### Crystals of space group F-43m, calculated longitudinal speed of sound, mean nearest-neighbour distance and Debye temperature

Using MACE with MACE-MPA-0, we computed the longitudinal speed of sound, mean nearest-neighbour distance and Debye temperature of 18 crystals of space group F-43m. The table gives the values.

| crystal | longitudinal speed of sound (km/s) | mean nearest-neighbour distance (Å) | elastic Debye temperature (K) |
|---|---|---|---|
| MgAl4PbO8 | 6.677 | 1.985 | 469 |
| BaNaTiBiO6 | 6.062 | 2.180 | 478 |
| BaSrZrTiO6 | 6.861 | 2.185 | 515 |
| Si7Ge8Sn | 5.372 | 2.425 | 351 |
| TaNb5 | 4.981 | 2.870 | 262 |
| TiNi4PbO8 | 5.684 | 1.978 | 436 |
| MgTaZnRe | 4.347 | 2.739 | 268 |
| AlCoCuRh | 5.655 | 2.542 | 407 |
| Li2InCu | 3.984 | 2.749 | 305 |
| CsRbPtCl6 | 2.205 | 2.662 | 134 |
| BaSrHfRuO6 | 6.144 | 2.200 | 461 |
| ZnAl5O8 | 9.094 | 1.893 | 773 |
| TiCo4W | 5.466 | 2.483 | 400 |
| Zn8SeS6O | 5.041 | 2.253 | 328 |
| MgCr4CdSe8 | 4.275 | 2.566 | 242 |
| Mg4TiSiO8 | 9.012 | 1.853 | 777 |
| AlNiWMo | 4.837 | 2.634 | 267 |
| YZnAlPd | 3.969 | 2.882 | 139 |

As a tendency, a higher longitudinal speed of sound went with a smaller mean nearest-neighbour distance in this table. Comparing BaSrZrTiO6 with TiNi4PbO8 gave an exception. BaSrZrTiO6 had a higher longitudinal speed of sound, 6.861 km/s against 5.684 km/s, and still a mean nearest-neighbour distance that was larger, 2.185 Å against 1.978 Å. The mean nearest-neighbour distance ranged from 1.853 Å for Mg4TiSiO8 to 2.882 Å for YZnAlPd.